## Longitudinal speed of sound and shear modulus of crystals of space group P1

The table lists the longitudinal speed of sound and shear modulus of 11 crystals of space group P1. All values were calculated with SevenNet-0 in SevenNet 0.13.0.

| crystal | longitudinal speed of sound (km/s) | shear modulus (GPa) |
|---|---|---|
| ZrHf3O8 | 5.6 | 87.10 |
| BaSr3In4O10 | 5.2 | 40.94 |
| Ga3In3As5P | 4.0 | 22.26 |
| SiGeSnO6 | 3.8 | 20.02 |
| Zn4Sn4Sb2AsP5 | 4.0 | 17.73 |
| SrCa3In2Pd4 | 3.5 | 14.49 |
| Al3GaTe2Se2S2 | 3.2 | 13.26 |
| Ga2CuAgTe3Se | 3.3 | 12.96 |
| Ge3Se4O2 | 3.1 | 12.23 |
| AlIn3Bi2P2 | 3.1 | 12.00 |
| Si2GeSn3S12 | 3.4 | 11.05 |

For the 4 crystals that contain oxygen, the longitudinal speed of sound averages 4.4 km/s. The remaining crystals average 3.5 km/s. In most cases, a higher longitudinal speed of sound goes with a higher shear modulus. Si2GeSn3S12 and Al3GaTe2Se2S2 go against this trend. The longitudinal speed of sound of Si2GeSn3S12 is higher (3.4 km/s against 3.2 km/s). Yet its shear modulus is lower: 11.05 GPa against 13.26 GPa.